### Calculated distance to the site's neighbours and change in volume per atom of point defects in crystals that contain antimony

Here we have 8 point defects in crystals that contain antimony. For each one, the distance to the site's neighbours and change in volume per atom were calculated with SevenNet-0+D3(BJ) in SevenNet.

```
crystal   crystal structure                      defect  mean distance to neighbours (Å)  change in volume (%)
BiSb3Te6                R3m                     5.56% P                           2.6796                  -1.8
ScPdSb         half-Heusler  Sr-doped, cell of 24 atoms                           2.8567                   2.8
SbSeI                  Pnma   S-doped, cell of 24 atoms                           2.5783                  -1.8
Al4GaSb5               Imm2  Hg-doped, cell of 30 atoms                           2.7837                   0.9
CdSb2O6               P-31m  Mo-doped, cell of 27 atoms                           1.9914                  -0.1
In5Sb4As              I-4m2                      20% Ti                           2.7009                  -2.8
InSb               wurtzite                      25% Pb                           3.0133                   4.3
CdSbO3                   R3  Al-doped, cell of 40 atoms                           2.0147                  -3.9
```

In the table, InSb with 25% Pb has the largest change in volume per atom. That value is 4.3 %. At the other end sits Al-doped CdSbO3, with -3.9 %. The distance to the site's neighbours and the change in volume per atom tend to move together. A larger distance to the site's neighbours usually comes with a larger change in volume per atom. There can be exceptions. In5Sb4As with 20% Ti and Mo-doped CdSb2O6 break the pattern. The distance to the site's neighbours of In5Sb4As with 20% Ti is larger: 2.7009 Å against 1.9914 Å. But its change in volume per atom is smaller: -2.8 % against -0.1 %. Mo-doped CdSb2O6 and Al-doped CdSbO3 almost match in distance to the site's neighbours: 1.9914 Å against 2.0147 Å. In change in volume per atom they differ clearly: -0.1 % against -3.9 %.